Listed are 8 crystals that contain tin and their formation energy, elastic constant C11, Poisson's ratio and longitudinal speed of sound. The calculations used PET-MAD-S 1.6 and were carried out in UPET 0.3.1.

| crystal | structure | formation energy (eV/atom) | C11 (GPa) | Poisson's ratio | longitudinal speed of sound (km/s) |
|---|---|---|---|---|---|
| CsSnI2Br | P4/mmm | −1.294 | 39.28 | 0.288 | 2.579 |
| Rb4SnS4 | P-43m | −1.175 | 37.91 | 0.228 | 3.194 |
| KSnPBr2 | P-6m2 | −0.820 | 45.82 | 0.290 | 3.603 |
| AuPdSnBi | P3m1 | −0.219 | 88.05 | 0.415 | 2.894 |
| CuAuSnSb | P3m1 | −0.041 | 122.21 | 0.346 | 3.526 |
| AuSn2Bi | P-3m1 | 0.000 | 85.19 | 0.373 | 3.039 |
| CuAgAuSn | P3m1 | 0.194 | 98.72 | 0.482 | 3.008 |
| Si6SnC | R3m | 0.272 | 176.91 | 0.255 | 7.173 |

The formation energy ranges from −1.294 eV/atom for CsSnI2Br to 0.272 eV/atom for Si6SnC. In most pairs of crystals, the one with the higher formation energy also has the higher elastic constant C11. Rb4SnS4 and CsSnI2Br go against this. Although Rb4SnS4 has the higher formation energy of the two (−1.175 eV/atom and −1.294 eV/atom), its elastic constant C11 of 37.91 GPa is lower than the 39.28 GPa of CsSnI2Br. The 4 crystals that contain gold have a mean formation energy of −0.017 eV/atom. For the others, the mean is −0.754 eV/atom.